## Calculated mean nearest-neighbour distance, minimum optical phonon frequency and maximum zone-centre phonon frequency without LO shift of crystals of space group I4/mmm that contain oxygen

Listed here are mean nearest-neighbour distance, minimum optical phonon frequency and maximum zone-centre phonon frequency without LO shift for 6 crystals of space group I4/mmm that contain oxygen. The values were obtained from calculations with PBEsol in VASP. The mean atomic mass is not a calculated result. It follows directly from the chemical formula.

| crystal | mean nearest-neighbour distance (Å) | min. optical phonon at Γ (cm⁻¹) | mean atomic mass (u) | max. phonon at Γ, no LO shift (cm⁻¹) |
|---|---|---|---|---|
| Gd2SO2 | 2.423 | 65.57 | 75.71 | 540.25 |
| Li2Ta2PbO7 | 2.038 | -49.84 | 57.91 | 773.90 |
| Al2SeO2 | 2.125 | -87.63 | 32.99 | 720.23 |
| Y2MgO4 | 2.022 | -109.12 | 38.02 | 861.54 |
| Nb2O5 | 1.904 | -177.18 | 37.97 | 1001.83 |
| Li3AsO4 | 1.899 | -209.81 | 19.97 | 749.13 |

The minimum optical phonon frequency is highest for Gd2SO2 and lowest for Li3AsO4, with values of 65.57 cm⁻¹ and -209.81 cm⁻¹ respectively. Crystals with a larger mean nearest-neighbour distance mostly have a higher minimum optical phonon frequency as well. Not all crystals follow this pattern. For Al2SeO2, the mean nearest-neighbour distance is 2.125 Å and thus larger than the 2.038 Å of Li2Ta2PbO7, while the minimum optical phonon frequency of Al2SeO2 (-87.63 cm⁻¹) is lower than that of Li2Ta2PbO7 (-49.84 cm⁻¹).

In the phonon table, negative frequencies are used to denote imaginary modes. Their presence indicates that the structure is not stable in this form.